## Calculated formation energy and mean nearest-neighbour distance for crystals of four elements

Let's start with the table. It has 16 crystals of four elements, and the formation energy and mean nearest-neighbour distance for each come from calculations with PW91 in SIESTA.

```
crystal              formation energy (eV/atom)  mean nearest-neighbour distance (Å)
BaAl2SnO6 (P4/mmm)                        −2.30                               2.0430
Ba2LaTi3O8 (P4/mmm)                       −3.19                               2.1499
Sr2H3NO6 (P-62m)                          −1.69                               1.3616
In3BiAsP (Pm)                             −0.10                               2.6903
HfSnPb2O6 (R3m)                           −2.08                               2.1520
Ga8SbAs2P5 (R3m)                          −0.34                               2.4294
HfTiW2Si8 (Amm2)                          −0.20                               2.5393
SrLaNiO4 (Cmcm)                           −2.51                               2.1034
TiCo2IrSi4 (Pm)                           −0.39                               2.4225
Y2TaNbO8 (C2)                             −3.43                               1.9707
Cu2AuAsTe4 (P-42m)                         0.15                               2.6215
Ga4NiCu4Pt (P4mm)                         −0.11                               2.5631
AlGaInAs3 (P3m1)                          −0.37                               2.5242
In7As2P3N2 (Imm2)                         −0.08                               2.4691
Hf4Ta2CN5 (P-3m1)                         −1.54                               2.2334
AlIn2BN4 (I-4)                            −0.62                               1.8055
```

Now compare mean nearest-neighbour distance with formation energy: crystals with a larger mean nearest-neighbour distance mostly have a higher formation energy too. If you compare Ba2LaTi3O8 with Sr2H3NO6, it goes against the trend. Ba2LaTi3O8 has the larger mean nearest-neighbour distance (2.1499 Å against 1.3616 Å), and still its formation energy (−3.19 eV/atom) is lower than that of Sr2H3NO6 (−1.69 eV/atom). Among these crystals, In3BiAsP has the largest mean nearest-neighbour distance, 2.6903 Å, while Sr2H3NO6 has the smallest, 1.3616 Å.